Crystals that contain magnesium: electronic permittivity, static permittivity, minimum optical phonon frequency and mean nearest-neighbour distance

The table below lists the electronic permittivity, static permittivity, minimum optical phonon frequency and mean nearest-neighbour distance of 8 crystals that contain magnesium, all calculated with r2SCAN in the unnamed plane-wave code.

```
crystal      structure  electronic relative permittivity  static relative permittivity  min. optical phonon at Γ (cm⁻¹)  mean nearest-neighbour distance (Å)
Mg8Se3S5          P3m1                             3.953                          6.48                               29                                 2.48
Mg2Cd2Te3Se         C2                             5.854                          8.73                               45                                 2.69
Mg2GaAgSe4       I-42m                             5.526                          8.03                               47                                 2.49
Ca2MgS3             Cc                             3.557                          6.22                               54                                 2.55
Mg2BrCl3         P-6m2                             2.687                          7.13                               54                                 2.45
MgH2              Pnma                             4.961                         24.62                              128                                 1.98
Mg2ZnC3N6         C2/m                             3.601                         10.81                              135                                 1.47
MgTiO3             R3c                             4.691                         21.91                              250                                 1.89
```

There is a tendency for a higher minimum optical phonon frequency to go with a smaller mean nearest-neighbour distance. It is a tendency, not a strict rule. An example that does not fit is Ca2MgS3, whose minimum optical phonon frequency of 54 cm⁻¹ is higher than the 29 cm⁻¹ of Mg8Se3S5, while its mean nearest-neighbour distance, at 2.55 Å, is larger than the 2.48 Å of Mg8Se3S5. The mean nearest-neighbour distance ranges from 1.47 Å for Mg2ZnC3N6 up to 2.69 Å for Mg2Cd2Te3Se.